**Calculated formation energy and mean nearest-neighbour distance for crystals that contain gallium**

We used SIESTA with WC to calculate the formation energy and mean nearest-neighbour distance of 17 crystals that contain gallium, and the table summarizes what came out. Unlike the other columns, the mean atomic mass comes straight from the chemical formula and was not calculated.

| crystal | structure | formation energy (eV/atom) | mean atomic mass (u) | mean nearest-neighbour distance (Å) |
|---|---|---|---|---|
| GaSn2N | P6_3/mmc | 0.18 | 80.29 | 2.617 |
| GaIn2N3 | Immm | -0.05 | 56.90 | 2.221 |
| GaAlSb2 | P3m1 | -0.12 | 85.06 | 2.669 |
| GaIn5SbAs4P | Cm | -0.17 | 91.35 | 2.587 |
| GaIn2SbAs2 | Imm2 | -0.19 | 95.16 | 2.569 |
| GaIn3As4 | P-43m | -0.23 | 89.23 | 2.556 |
| GaAuPdSb | P3m1 | -0.24 | 123.72 | 2.670 |
| Ga4AsP3 | Pm | -0.37 | 55.84 | 2.378 |
| Ga6AsP5 | C222 | -0.38 | 54.01 | 2.380 |
| MgGa2Te4 | I-4 | -0.44 | 96.31 | 2.678 |
| Al2GaAsP2 | P3m1 | -0.48 | 43.43 | 2.392 |
| GaAg3O3 | R32 | -0.49 | 63.05 | 1.963 |
| GaIn2Cu3O6 | C2/m | -1.19 | 48.83 | 1.912 |
| AlGaIn2O6 | Cm | -2.02 | 42.23 | 1.931 |
| ScGa3O6 | R3 | -2.34 | 35.01 | 1.957 |
| Li3AlGa2O6 | C2/m | -2.35 | 23.60 | 1.996 |
| Al2GaInO6 | R3 | -2.51 | 33.45 | 1.930 |

Across the table, the mean nearest-neighbour distance ranges from 1.912 Å for GaIn2Cu3O6 to 2.678 Å for MgGa2Te4. The mean nearest-neighbour distance and the mean atomic mass broadly rise together: a larger mean nearest-neighbour distance usually comes with a higher mean atomic mass. Al2GaAsP2 and GaAg3O3 run against this tendency. Although the mean nearest-neighbour distance of Al2GaAsP2 is larger, 2.392 Å as against 1.963 Å, its mean atomic mass (43.43 u) is lower than that of GaAg3O3 (63.05 u). The same holds for Li3AlGa2O6 relative to GaIn2Cu3O6, where the mean nearest-neighbour distance is larger for Li3AlGa2O6 (1.996 Å versus 1.912 Å) while the mean atomic mass is lower for Li3AlGa2O6, at 23.60 u against 48.83 u.